# Crystals that contain yttrium: minimum direct gap and effective electron mass

The table lists minimum direct gap and effective electron mass for 18 crystals that contain yttrium, calculated with AM05 in SIESTA. Structures used in these calculations had been relaxed with PBEsol. Unlike the other quantities, the mean atomic mass requires no calculation of the crystal. It is fixed by the formula.

| crystal | structure | minimum direct gap (eV) | electron mass (mₑ) | mean atomic mass (u) |
|---|---|---|---|---|
| YAl2GaN4 | Cm | 2.720 | 0.24 | 33.58 |
| Y5GaN6 | P-6m2 | 1.010 | 0.36 | 49.86 |
| Y2GaN3 | P3m1 | 1.601 | 0.29 | 48.26 |
| YAlO3 | cubic perovskite | 3.432 | 0.44 | 32.78 |
| YAuO2 | P6_3/mmc | 2.753 | 0.45 | 79.47 |
| KYTi2O6 | I-42m | 2.080 | 1.12 | 31.97 |
| KYHf2O6 | I-42m | 4.139 | 1.28 | 58.10 |
| YSc4In2N7 | R3m | 1.301 | 0.45 | 42.60 |
| YSc3InN5 | R3m | 1.208 | 0.35 | 40.86 |
| Y2ScGaN4 | R-3m | 1.333 | 0.30 | 43.56 |
| KYSi2O6 | I-42m | 3.491 | 0.51 | 28.02 |
| YSc2InN4 | Pmm2 | 0.622 | 0.25 | 43.71 |
| LaYO3 | P-3m1 | 3.936 | 1.04 | 55.16 |
| YAlO3 | R32 | 4.662 | 0.40 | 32.78 |
| YAl2GaN4 | Pmmm | 1.974 | 0.34 | 33.58 |
| YScAl2N4 | Pmmm | 0.591 | 0.21 | 30.48 |
| Y3AlO6 | R3 | 4.749 | 0.57 | 38.97 |
| YTaO4 | P2/c | 4.337 | 1.63 | 55.64 |

Of all entries, Y3AlO6 has the largest minimum direct gap, 4.749 eV, and YScAl2N4 the smallest, 0.591 eV. The data show a tendency for a larger minimum direct gap to go with a larger effective electron mass. YAlO3 (R32) and KYTi2O6 deviate from this tendency. YAlO3 (R32) has the larger minimum direct gap of the two (4.662 eV against 2.080 eV), yet its effective electron mass is smaller than that of KYTi2O6 (0.40 mₑ against 1.12 mₑ). The comparison of YAl2GaN4 (Cm) with Y5GaN6 gives a further deviation. Although the minimum direct gap of YAl2GaN4 (Cm) is larger (2.720 eV against 1.010 eV), the effective electron mass of YAl2GaN4 (Cm) is smaller (0.24 mₑ against 0.36 mₑ). Splitting the table into the 9 crystals that contain oxygen and the remainder gives mean minimum direct gaps of 3.731 eV and 1.373 eV, respectively.